# Table of volume per atom, formation energy and density for crystals of space group Imm2

Here we list volume per atom, formation energy and density for 8 crystals of space group Imm2. The calculations used PET-MAD-S 1.6 and were run in UPET. Mean atomic mass comes from the chemical formula, not from the calculations.

```
crystal      volume per atom (Å³)  mean atomic mass (u)  formation energy (eV/atom)  density (g/cm³)
Al3Ga2P4N                  18.138                 35.83                     -0.6106             3.28
Mg2Zn3Te4Se                29.121                 83.41                     -0.8382             4.76
ZrHfNbN3                   11.559                 67.44                     -1.6898             9.69
BaSrSn2Se6                 28.988                 93.62                     -1.0817             5.36
Al3P2N                     16.529                 26.15                     -0.8465             2.63
CsRbSnI5Cl                 42.470                111.89                     -1.2908             4.38
Zr4HfCN4                   12.256                 61.14                     -1.8221             8.28
ZnCd4S5                    24.077                 67.53                     -0.8591             4.66
```

- Crystals with a higher formation energy mostly have a lower density. There are exceptions.
- Compare Mg2Zn3Te4Se and CsRbSnI5Cl. Mg2Zn3Te4Se has the higher formation energy, -0.8382 eV/atom against -1.2908 eV/atom. But its density is higher, 4.76 g/cm³ against 4.38 g/cm³.
- Among these crystals, the formation energy of Al3Ga2P4N is highest, at -0.6106 eV/atom. The formation energy of Zr4HfCN4 is lowest, at -1.8221 eV/atom.